# Calculated band gaps of crystals that contain titanium

We calculated the band gaps of 9 crystals that contain titanium with mBJ in VASP and give the results in the table. All structures used here come from an earlier relaxation with LDA. Mean atomic masses are given for comparison. They follow from the formula and are not an output of the calculations.

```
crystal            structure  band gap (eV)  mean atomic mass (u)
Sr2ZrTiO6              Fm-3m           3.58                 41.03
Sr3ZrTi2O9             P-3m1           3.27                 39.59
MgTiO3                I4/mcm           3.26                 24.03
SrHfTiPbO6               I-4           3.20                 61.72
TiO2                I4_1/amd           3.19                 26.62
SrTiO3      cubic perovskite           2.96                 36.70
HfTiPb2O6               I4/m           2.78                 73.68
SrTi2PbO6              Fm-3m           2.65                 48.65
TiSiO4                  Cmmm           2.23                 23.32
```

The band gap ranges from 2.23 eV for TiSiO4 up to 3.58 eV for Sr2ZrTiO6. The mean atomic masses do not follow the band gaps in any clear way in these data. The band gap is almost equal for SrHfTiPbO6 (3.20 eV) and TiO2 (3.19 eV), but the mean atomic mass is 61.72 u for the first and 26.62 u for the second.